**Computed work function and surface energy of films with (11-20) faces that contain hafnium**

The following table collects the calculated work function and surface energy of 7 films with (11-20) faces that contain hafnium. The calculations were carried out in VASP 6.6.1 at the PBEsol level.

```json
[
  {"crystal": "ScHfSi(11-20)", "crystal structure": "P6_3/mmc", "film": "9.3 Å", "work function (eV)": 3.3, "surface energy (J/m²)": 1.493},
  {"crystal": "ZrHf5(11-20)", "crystal structure": "P-6m2", "film": "6.3 Å", "work function (eV)": 3.2, "surface energy (J/m²)": 2.005},
  {"crystal": "HfSiC2(11-20)", "crystal structure": "P3m1", "film": "4.9 Å", "work function (eV)": 3.7, "surface energy (J/m²)": 2.009},
  {"crystal": "HfTa(11-20)", "crystal structure": "R-3m", "film": "10.6 Å", "work function (eV)": 3.5, "surface energy (J/m²)": 2.106},
  {"crystal": "ZrHfCO(11-20)", "crystal structure": "R3m", "film": "4.9 Å", "work function (eV)": 3.6, "surface energy (J/m²)": 2.857},
  {"crystal": "ZrHfC2(11-20)", "crystal structure": "P-6m2", "film": "8.3 Å", "work function (eV)": 3.6, "surface energy (J/m²)": 3.637},
  {"crystal": "HfTaNbC3(11-20)", "crystal structure": "P3m1", "film": "4.8 Å", "work function (eV)": 3.9, "surface energy (J/m²)": 3.800}
]
```

The largest work function in the table belongs to HfTaNbC3(11-20), with 3.9 eV, and the smallest to ZrHf5(11-20), with 3.2 eV. The work function and the surface energy tend to rise together across the table. An exception is HfSiC2(11-20) compared with ZrHfCO(11-20). Although HfSiC2(11-20) has the larger work function, 3.7 eV against 3.6 eV, its surface energy of 2.009 J/m² is lower than the 2.857 J/m² of ZrHfCO(11-20). Averaged over the 4 crystals that contain carbon, the work function is 3.7 eV, compared with 3.3 eV for the others.